For 9 crystals of space group P3m1, the mean nearest-neighbour distance, density and formation energy were calculated with rVV10, using the unnamed plane-wave code. The results are collected in the table that follows. No calculation was needed for the mean atomic mass, which is fixed by the composition of each crystal.

| crystal | mean nearest-neighbour distance (Å) | density (g/cm³) | mean atomic mass (u) | formation energy (eV/atom) |
|---|---|---|---|---|
| CdSiP2 | 2.325 | 3.735 | 51 | 0.0105 |
| VGe2SbS5 | 2.615 | 4.154 | 53 | -0.4913 |
| W2Sn2Te3SeS4 | 2.680 | 6.646 | 100 | -0.1936 |
| Al2InAs3 | 2.692 | 4.700 | 66 | 0.1054 |
| Ta3WTe4Se4 | 2.706 | 8.542 | 129 | -0.3694 |
| HfPtTe2Se2 | 2.713 | 8.115 | 131 | -0.6568 |
| TaSnTeSe3 | 2.797 | 6.960 | 111 | -0.3314 |
| Ga5SbTe7Se2 | 2.840 | 6.040 | 101 | -0.1722 |
| VGe2SbTe5 | 2.908 | 6.038 | 106 | -0.1034 |

- The largest mean nearest-neighbour distance in the table belongs to VGe2SbTe5 (2.908 Å), the smallest to CdSiP2 (2.325 Å).
- Crystals with a larger mean nearest-neighbour distance tend, on the whole, to have a higher mean atomic mass as well.
- The tendency does not hold everywhere. For Ga5SbTe7Se2, the mean nearest-neighbour distance is 2.840 Å, above the 2.706 Å of Ta3WTe4Se4, but the mean atomic mass of Ga5SbTe7Se2, 101 u, is lower than that of Ta3WTe4Se4, 129 u.